I have now computed distance to the site's neighbours and change in volume per atom for 9 point defects in crystals that contain antimony with PBEsol, running VASP, and the results are collected in the following table.

```
crystal        crystal structure                      defect  mean distance to neighbours (Å)  change in volume (%)
CaZn2Sb2                   P-3m1  As-doped, cell of 30 atoms                            2.553                 −1.58
PdSbSe                     P2_13   P-doped, cell of 24 atoms                            2.497                 −1.37
Ga4InSb5                      Cm                    12.5% Zn                            2.605                 −0.93
NiSb                   NiAs type                    12.5% Fe                            2.558                 −0.56
In3SbAs2                    P3m1  Sn-doped, cell of 24 atoms                            2.769                 −0.17
Al2GaSb3                    Imm2  Sn-doped, cell of 30 atoms                            2.630                  0.02
Al2In2Sb3P                  P3m1                      25% Cd                            2.778                  1.22
GaInSb2                     P3m1                    12.5% Te                            2.841                  1.73
Al3In3SbAs3P2               P31m  Sn-doped, cell of 36 atoms                            2.697                  1.87
```

Sn-doped Al3In3SbAs3P2 comes out with the largest change in volume per atom in the table, 1.87 %, while the smallest change in volume per atom, −1.58 %, belongs to As-doped CaZn2Sb2. On the whole, a larger distance to the site's neighbours is mostly found in the crystals whose change in volume per atom is larger. The trend does not hold for Sn-doped Al3In3SbAs3P2 and Al2In2Sb3P with 25% Cd. Although the change in volume per atom of Sn-doped Al3In3SbAs3P2 is larger (1.87 % compared with 1.22 %), its distance to the site's neighbours of 2.697 Å is smaller than the 2.778 Å of Al2In2Sb3P with 25% Cd. Averaged over the 5 crystals that contain indium, the change in volume per atom is 0.74 %. For the rest it is −0.87 %.